**Crystals of two elements compared by effective hole mass, minimum direct gap and effective electron mass**

Using CP2K 2026.2 and LDA, the effective hole mass, minimum direct gap and effective electron mass were calculated for 7 crystals of two elements, as listed in the table below. Each crystal structure had first been relaxed with PBE+D3(BJ), and these calculations build on that. The mean atomic mass needs no calculation, since the formula alone fixes it.

| crystal | hole mass (mₑ) | mean atomic mass (u) | minimum direct gap (eV) | electron mass (mₑ) |
|---|---|---|---|---|
| V2O5 (Pmmn) | 3.07 | 25.98 | 1.995 | 2.8 |
| PbI2 (CdI2 type) | 0.61 | 153.67 | 1.981 | 0.3 |
| MoS2 (R3m) | 0.66 | 53.36 | 1.809 | 0.6 |
| MoSe2 (R3m) | 0.82 | 84.63 | 1.568 | 0.5 |
| InS (C2/m) | 0.29 | 73.44 | 1.272 | 0.3 |
| GaSe (P6_3mc) | 0.16 | 74.35 | 0.541 | 0.1 |
| Sb2Te3 (Pnma) | 1.27 | 125.26 | 0.362 | 0.2 |

V2O5 has the largest minimum direct gap in the table, at 1.995 eV, and Sb2Te3 the smallest, at 0.362 eV. The minimum direct gap mostly rises along with the effective electron mass. MoSe2 and PbI2 go against this: MoSe2 has an effective electron mass of 0.5 mₑ and PbI2 one of 0.3 mₑ, but the minimum direct gap is 1.568 eV for MoSe2 and 1.981 eV for PbI2, so that of MoSe2 is smaller.